We calculated the work function and mean nearest-neighbour distance of 10 films with (001) faces with PBEsol, using the unnamed plane-wave code, and collected the results in the table below.

| crystal | crystal structure | film | work function (eV) | mean nearest-neighbour distance (Å) |
|---|---|---|---|---|
| Ti2AlO5(001) | Cmcm | 9.7 Å | 3.1 | 1.845 |
| MnCoMoB4(001) | – | 12 Å, Mn at the surface | 4.6 | 1.937 |
| Ni3Se4(001) | C2/m | 5.3 Å | 5.2 | 2.205 |
| ZrN(001) | rock salt | 18.2 Å | 2.3 | 2.241 |
| Ni3IrSi4(001) | – | 9 Å, Ir at the surface | 4.9 | 2.333 |
| Co(001) | fcc | 8.7 Å | 4.8 | 2.418 |
| PdSi(001) | Pnma | 18.3 Å | 4.6 | 2.421 |
| Cu(001) | – | 14 Å, Cu at the surface | 4.7 | 2.499 |
| Ta6Mo(001) | C2/m | 7.2 Å | 3.8 | 2.710 |
| ZrHf2MoPb2(001) | Immm | 22.7 Å | 4.1 | 2.916 |

The largest work function in the table was found for Ni3Se4(001), at 5.2 eV, and the smallest for ZrN(001), at 2.3 eV. We found no systematic connection between the work function and the mean nearest-neighbour distance here.